For 13 crystals of space group P3m1, we collect here the Debye temperature, elastic constant C33, density and shear modulus as calculated with PBEsol using VASP 6.6.1.

| crystal | elastic Debye temperature (K) | C33 (GPa) | density (g/cm³) | shear modulus (GPa) |
|---|---|---|---|---|
| MgCd2Te2Se | 175.61 | 66.50 | 5.1 | 14.06 |
| BeCd3TeSe3 | 202.03 | 104.40 | 5.5 | 18.00 |
| In4SbAs2P | 225.15 | 104.34 | 5.4 | 23.54 |
| Zn2CdSe3 | 233.87 | 109.14 | 5.5 | 22.52 |
| MgSnPbSe3 | 239.89 | 87.01 | 6.5 | 28.97 |
| AlIn3As4 | 255.50 | 112.51 | 5.2 | 27.53 |
| Ga3InSb2As2 | 259.99 | 119.40 | 5.5 | 30.57 |
| Zn6TeSe3S2 | 283.09 | 123.64 | 5.1 | 29.24 |
| Al5BAs6 | 384.16 | 173.30 | 3.8 | 39.80 |
| Al2GaAsP2 | 436.74 | 160.55 | 3.4 | 45.39 |
| TiTaN | 498.52 | 460.57 | 10.7 | 130.59 |
| Al2GaPN2 | 549.47 | 301.87 | 3.7 | 57.71 |
| TaMo2CN2 | 671.56 | 779.86 | 11.1 | 216.74 |

At one end of the range sits TaMo2CN2, with an elastic constant C33 of 779.86 GPa. At the other end is MgCd2Te2Se, with 66.50 GPa. There is a general trend for the Debye temperature to be higher where the elastic constant C33 is higher. Still, there are departures from the trend, such as BeCd3TeSe3 and MgSnPbSe3. Here BeCd3TeSe3 has the higher elastic constant C33, at 104.40 GPa against 87.01 GPa, while its Debye temperature is lower, at 202.03 K against 239.89 K.